Calculated outward shift of the neighbours and maximum shift of a host atom of point defects in crystals that contain tantalum

Calculated values of the outward shift of the neighbours and maximum shift of a host atom are given below for 8 point defects in crystals that contain tantalum. They were obtained with PET-MAD-S 1.6, using UPET 0.3.1.

| crystal | crystal structure | defect | mean outward shift of neighbours (Å) | max. shift of a host atom (Å) |
|---|---|---|---|---|
| TaNbN2 | P-6m2 | N vacancy, cell of 35 atoms | 0.0 | 0.05 |
| Ta3W2 | Fmmm | W vacancy, cell of 34 atoms | 0.0 | 0.10 |
| TaNbCo6 | P-6m2 | Co vacancy (site 2 of 2), cell of 23 atoms | 0.0 | 0.09 |
| TaNbAl6 | Cmmm | Nb-on-Ta antisite, cell of 32 atoms | 0.0 | 0.01 |
| TaNbW2S8 | – | Ta-on-W antisite, sheet, cell of 36 atoms | 0.0 | 0.05 |
| TaW3N4 | Amm2 | N vacancy (next to 1 Ta and 5 W), cell of 23 atoms | 0.0 | 0.07 |
| Hf2Ta2NbC5 | R3m | Hf-on-Ta antisite (site 1 of 2), cell of 30 atoms | 0.0 | 0.04 |
| TaAl4Ir5 | P4/mmm | Ta-on-Al antisite (site 1 of 2), cell of 40 atoms | 0.0 | 0.09 |

Within this set of crystals, the outward shift of the neighbours shows no evident dependence on the maximum shift of a host atom.